Computed elastic constant C11, elastic constant C12 and shear modulus for crystals of four elements

The following table holds elastic constant C11, elastic constant C12 and shear modulus of 6 crystals of four elements, as computed with HISS in the unnamed plane-wave code.

```
crystal     structure  C11 (GPa)  C12 (GPa)  shear modulus (GPa)
Zn2SiSnO6          R3     467.41      195.7               121.42
HfZn2SiO6          R3     462.58      191.7               119.32
Sr2NiCuP2       P-6m2     149.79       71.6                43.48
Sr2NiCuAs2      P-6m2     135.00       68.1                37.58
MgCu2SiSe4      I-42m      91.15       56.2                27.08
Mg2AlAgSe4      I-42m      71.65       46.7                18.98
```

The elastic constant C11 spans from 71.65 GPa for Mg2AlAgSe4 to 467.41 GPa for Zn2SiSnO6. Every crystal holds the same rank for the elastic constant C12 as for the elastic constant C11. For the 3 entries that contain silicon, the mean elastic constant C11 comes to 340.38 GPa. The other entries give 118.81 GPa.